## Values of mean nearest-neighbour distance and density of states near the Fermi level for films that contain cobalt

Here we look at 12 films that contain cobalt. For each one the table gives mean nearest-neighbour distance and density of states near the Fermi level, calculated with r2SCAN using the unnamed code.

\begin{tabular}{lrrrr}
\hline
crystal & crystal structure & film & mean nearest-neighbour distance (Å) & DOS within 0.2 eV of the Fermi level (states/eV per atom) \\
\hline
Co2NF(010) & C2/m & 5.7 Å & 1.84 & 0.578 \\
CoMo2S4(001) & C2/m & 10.8 Å & 2.27 & 0.687 \\
CoNiSi4(100) & C2/m & 12.3 Å & 2.28 & 0.239 \\
Co2CuAgSi4(010) & – & 11 Å, Ag at the surface & 2.30 & 0.417 \\
ThCoSi3(100) & I4mm & 12.4 Å & 2.40 & 0.371 \\
TiCo2Hg(110) & Heusler & 8.6 Å & 2.42 & 0.896 \\
Ca5Co6Pd4Si10(100) & – & 10 Å, Pd at the surface & 2.42 & 0.567 \\
Ca5Zn4Co6Si10(100) & – & 10 Å, Zn at the surface & 2.43 & 0.545 \\
Al3CoRhRu(010) & Amm2 & 4.1 Å & 2.49 & 0.877 \\
CoCuSn4(101) & P4/mmm & 7.2 Å & 2.66 & 0.507 \\
Ta10CoNiMo8(110) & – & 9 Å, Ni at the surface & 2.67 & 0.723 \\
Li2Mg4CoAu(11-20) & R-3m & 11.3 Å & 2.67 & 0.537 \\
\hline
\end{tabular}

We find no clear trend connecting mean nearest-neighbour distance and density of states near the Fermi level for these crystals. ThCoSi3(100) and TiCo2Hg(110) have nearly the same mean nearest-neighbour distance, 2.40 Å and 2.42 Å. Their values of density of states near the Fermi level, however, differ clearly: 0.371 states/eV per atom against 0.896 states/eV per atom.